Crystals that contain phosphorus: maximum zone-centre phonon frequency without LO shift and volume per atom

This table gives calculated maximum zone-centre phonon frequency without LO shift and volume per atom of 10 crystals that contain phosphorus. The calculations were done with SevenNet-0 in SevenNet. Unlike the other values, the mean atomic mass comes directly from the formula.

| crystal | structure | mean atomic mass (u) | max. phonon at Γ, no LO shift (cm⁻¹) | volume per atom (Å³) |
|---|---|---|---|---|
| CoNiMo2P2 | P-62m | 61.9 | 343.8 | 12.23 |
| Nb2VPO10 | Pm | 30.6 | 994.1 | 14.20 |
| ScBP2 | Amm2 | 29.4 | 831.8 | 15.61 |
| GaBP2 | P-4m2 | 35.6 | 563.4 | 15.67 |
| Ge3P2N2 | Pm | 44.0 | 632.9 | 16.58 |
| Al2CuPSe2 | I-4m2 | 51.1 | 390.7 | 21.68 |
| ZnGeAsP | R3m | 61.0 | 301.8 | 22.06 |
| Ca2SbPS6 | Fm-3m | 42.5 | 409.4 | 22.90 |
| Al7As6P | R3m | 47.8 | 399.0 | 23.09 |
| Na2PBrO8 | P3 | 23.7 | 985.2 | 26.40 |

No crystal in the table exceeds the maximum zone-centre phonon frequency without LO shift of Nb2VPO10, 994.1 cm⁻¹, and none falls below that of ZnGeAsP, 301.8 cm⁻¹. Mean atomic mass and maximum zone-centre phonon frequency without LO shift mostly change in opposite directions, with higher mean atomic masses going along with lower maximum zone-centre phonon frequencies without LO shift. CoNiMo2P2 and ZnGeAsP go against this. CoNiMo2P2 has the higher mean atomic mass (61.9 u against 61.0 u), yet its maximum zone-centre phonon frequency without LO shift, 343.8 cm⁻¹, is higher than that of ZnGeAsP, 301.8 cm⁻¹.